Degree of spin polarisation near the Fermi level and density of states near the Fermi level for a set of crystals with the cubic perovskite structure

Below are calculated values of the degree of spin polarisation near the Fermi level and density of states near the Fermi level for 8 crystals with the cubic perovskite structure. The method is PBEsol, and the program is CP2K. The mean atomic mass depends only on the formula, not on the calculations.

```
crystal	degree of spin polarisation (%)	mean atomic mass (u)	DOS within 0.2 eV of the Fermi level (states/eV per atom)
CaVO3	11.97	27.8	0.30
BaVO3	15.89	47.3	0.34
VPbO3	19.85	61.2	0.35
LaFeO3	55.37	48.6	0.43
RuPbO3	3.29	71.3	0.57
CaCoO3	75.52	29.4	0.62
MgCoO3	77.88	26.2	0.66
LaCoO3	79.34	49.2	0.81
```

The degree of spin polarisation near the Fermi level is highest for LaCoO3, with 79.34 %. It is lowest for RuPbO3, with 3.29 %. Crystals with a higher density of states near the Fermi level mostly have a higher degree of spin polarisation near the Fermi level as well. There are exceptions. The tendency fails for RuPbO3 and BaVO3. Of the two, RuPbO3 has the higher density of states near the Fermi level, with 0.57 states/eV per atom against 0.34 states/eV per atom. But the degree of spin polarisation near the Fermi level of RuPbO3 is lower: 3.29 % against 15.89 %. The mean degree of spin polarisation near the Fermi level is 77.58 % for the 3 crystals that contain cobalt. It is 21.27 % for the remaining crystals.